Calculations with PBEsol in Quantum ESPRESSO 7.5 gave the effective electron mass, band gap and refractive index shown here. The set covers 17 crystals that contain bromine. The mean atomic mass was not computed in these runs. It is set by the composition.

| crystal | structure | electron mass (mₑ) | band gap (eV) | mean atomic mass (u) | long-wavelength refractive index |
|---|---|---|---|---|---|
| BaBrF | P4/nmm | 0.504 | 4.7 | 78.74 | 1.829 |
| SrBrF | P4/nmm | 0.504 | 5.0 | 62.17 | 1.823 |
| K2HBrO | P2_1/m | 0.405 | 3.6 | 35.02 | 1.609 |
| Rb3NaBr4 | Pm-3m | 0.387 | 3.8 | 74.88 | 1.627 |
| Na4BrCl3 | Pm-3m | 0.367 | 4.7 | 34.78 | 1.630 |
| CsBr | rock salt | 0.367 | 4.3 | 106.41 | 1.630 |
| Li4IBr3 | Pm-3m | 0.332 | 4.7 | 49.30 | 1.935 |
| NaLi3Br4 | Pm-3m | 0.331 | 4.6 | 45.43 | 1.830 |
| KBr | CsCl type | 0.320 | 4.0 | 59.50 | 1.728 |
| Na3LiBr4 | Pm-3m | 0.316 | 4.2 | 49.44 | 1.746 |
| RbBr | CsCl type | 0.304 | 4.1 | 82.69 | 1.732 |
| Cs4IBr3 | Im-3m | 0.296 | 4.1 | 112.28 | 1.806 |
| K3AgBr4 | Pm-3m | 0.288 | 1.3 | 68.10 | 1.864 |
| Cs2IBr | Heusler | 0.284 | 4.1 | 118.16 | 1.825 |
| Cd3Br4F2 | I4/mmm | 0.259 | 1.7 | 77.20 | 1.841 |
| Hg2IBr | I4mm | 0.230 | 1.4 | 152.00 | 2.796 |
| KAg3Br4 | Pm-3m | 0.200 | 0.6 | 85.29 | 2.329 |

A larger band gap usually goes with a larger effective electron mass in this table. Na3LiBr4 goes against this. Its band gap is larger than that of K2HBrO (4.2 eV against 3.6 eV). Yet its effective electron mass is smaller (0.316 mₑ against 0.405 mₑ). Likewise, NaLi3Br4 does not follow the tendency when set against Rb3NaBr4. Its band gap is 4.6 eV, while Rb3NaBr4 has 3.8 eV. So NaLi3Br4 has the larger band gap. Its effective electron mass of 0.331 mₑ is still smaller than the 0.387 mₑ of Rb3NaBr4. Split the table by whether the crystals contain fluorine. The 3 that do have a mean effective electron mass of 0.422 mₑ. The others have 0.316 mₑ. With PBEsol, calculated band gaps usually come out below the measured ones.